**Point defects in crystals that contain zinc: distance to the site's neighbours and maximum atomic spin moment**

The table lists 9 point defects in crystals that contain zinc together with their distance to the site's neighbours and maximum atomic spin moment, calculated with PBEsol in Quantum ESPRESSO 7.5.

```
crystal    crystal structure                                                                defect  mean distance to neighbours (Å)  max. spin moment of an atom (μB)
ZnWO4                  F-43m                                                                 25% V                             1.70                             0.198
Zn3CdO4                   Pm                                            Cu-doped, cell of 32 atoms                             1.97                             0.572
MgZn4O5                  R3m                                                                 20% N                             2.01                             0.648
CaZn3O4                 Amm2                                                               6.25% N                             2.06                             0.579
ZnIn4CdO8              F-43m                                             N-doped, cell of 28 atoms                             2.16                             0.462
MgZnO2                Pmn2_1     Ag-doped, +1% biaxial strain in the (001) plane, cell of 32 atoms                             2.20                             0.280
ZnSiN2                   R3m  Ge-doped, −1.2% biaxial strain in the (0001) plane, cell of 28 atoms                             2.22                             0.134
ZnGeN2                   R3m  Si-doped, −0.8% biaxial strain in the (0001) plane, cell of 28 atoms                             2.24                             0.164
Mn2ZnS4               spinel                                            Ga-doped, cell of 28 atoms                             2.29                             1.856
```

The largest distance to the site's neighbours in the table belongs to Ga-doped Mn2ZnS4, with 2.29 Å, and the smallest to ZnWO4 with 25% V, with 1.70 Å. The maximum atomic spin moment gives no reliable indication of the distance to the site's neighbours in this set. Of the crystals listed, 6 contain oxygen. Their mean distance to the site's neighbours is 2.02 Å, while that of the others is 2.25 Å.